### Computed defect formation energy and outward shift of the neighbours of selected point defects in crystals that contain titanium

Listed are 7 point defects in crystals that contain titanium together with their defect formation energy and outward shift of the neighbours. The values were calculated in VASP with PBE.

| crystal | crystal structure | defect | defect formation energy (eV) | mean outward shift of neighbours (Å) |
|---|---|---|---|---|
| Sr2HfTiO6 | I4/m | Ti-on-Hf antisite, cell of 40 atoms | 1.21 | -0.1 |
| Ti2Al3Co3 | P-4m2 | Ti vacancy (next to 8 Al and 4 Co), cell of 31 atoms | 1.09 | -0.1 |
| TiAl2 | Cmmm | Ti vacancy, cell of 35 atoms | 2.07 | 0.0 |
| ZrHfTi2Se8 | Pm | Hf-on-Ti antisite (site 2 of 2), cell of 24 atoms | -0.79 | 0.1 |
| Mg2TiO4 | Imma | O vacancy (next to 3 Mg and 1 Ti), cell of 27 atoms | 6.03 | 0.1 |
| Hf3TiN4 | Pm-3m | Hf-on-Ti antisite, cell of 32 atoms | -0.14 | 0.0 |
| TiSi2 | Fddd | Ti vacancy, cell of 35 atoms | 2.21 | 0.0 |

No consistent relation between the defect formation energy and the outward shift of the neighbours can be seen in these data. A mean defect formation energy of 0.09 eV is found for the 3 entries that contain hafnium, compared with 2.85 eV for the rest of the table. The defect energies are for neutral defects, with atoms exchanged with the pure elements.